Crystals of space group Pm-3m that contain oxygen: lattice parameter a and minimum optical phonon frequency

The table below lists the calculated lattice parameter a and minimum optical phonon frequency of 15 crystals of space group Pm-3m that contain oxygen, obtained with PBEsol in the unnamed code.

```
crystal  a (Å)  min. optical phonon at Γ (cm⁻¹)
CaCd3O4   4.71                             96.8
Sr3GaO    5.07                             72.7
Sc3GaO    4.30                            148.5
Lu4O      4.72                            110.5
SnPb3O    5.00                             32.1
Ba3GaO    5.35                             14.0
Mg3ZnO4   4.23                            180.9
Ca3GaO    4.74                            105.8
SrCd3O4   4.80                             93.9
La3ScO    5.04                             85.0
La3YO     5.09                             91.3
Cd3HgO4   4.73                             74.9
Ca3MgO    4.92                            154.7
Ba3ZnO    5.37                             17.7
Sc3CuO    4.28                            118.2
```

Reading down the column, Mg3ZnO4 has the highest minimum optical phonon frequency, 180.9 cm⁻¹, and Ba3GaO the lowest, 14.0 cm⁻¹. If the rows are compared pairwise, the one with the larger lattice parameter a usually has the lower minimum optical phonon frequency. Ca3MgO runs against this trend. Its lattice parameter a is larger than that of CaCd3O4 (4.92 Å against 4.71 Å), yet its minimum optical phonon frequency is higher (154.7 cm⁻¹ against 96.8 cm⁻¹). We find a further exception in La3YO and SnPb3O. Although La3YO has the larger lattice parameter a of the two, 5.09 Å compared with 5.00 Å, its minimum optical phonon frequency (91.3 cm⁻¹) is higher than that of SnPb3O (32.1 cm⁻¹). Consider the series Ca3GaO 105.8 cm⁻¹, Sr3GaO 72.7 cm⁻¹, Ba3GaO 14.0 cm⁻¹. One element is replaced by the next heavier member of its group each time, and each step lowers the minimum optical phonon frequency.